**Table of band gap and ionisation energy for single layers**

The table below lists the band gap and ionisation energy of 13 single layers, calculated with HSE03 in VASP. All structures used here had first been relaxed with PBEsol.

| crystal | band gap (eV) | ionisation energy (eV) |
|---|---|---|
| PbCl2 | 3.803 | 7.82 |
| PbBi2Te4 | 1.263 | 5.57 |
| Sc2Te2Se | 1.123 | 5.57 |
| AlBN2 | 4.271 | 6.03 |
| MoTe2 | 1.522 | 5.10 |
| WTe2 | 1.564 | 4.93 |
| Bi2Se3 | 1.311 | 6.25 |
| Ga3As2N | 1.042 | 4.98 |
| HfSeS | 1.250 | 6.14 |
| PbSb2Te4 | 1.026 | 5.25 |
| TiCdBr6 | 2.420 | 7.66 |
| Ga3P2N | 2.061 | 5.21 |
| In2Se3 | 0.934 | 6.60 |

The ionisation energy does not follow the band gap in any clear way here. Averaged over the 4 crystals that contain selenium, the band gap is 1.155 eV, compared with 2.108 eV for the rest. Among these crystals, AlBN2 has the largest band gap, at 4.271 eV, and In2Se3 the smallest, at 0.934 eV.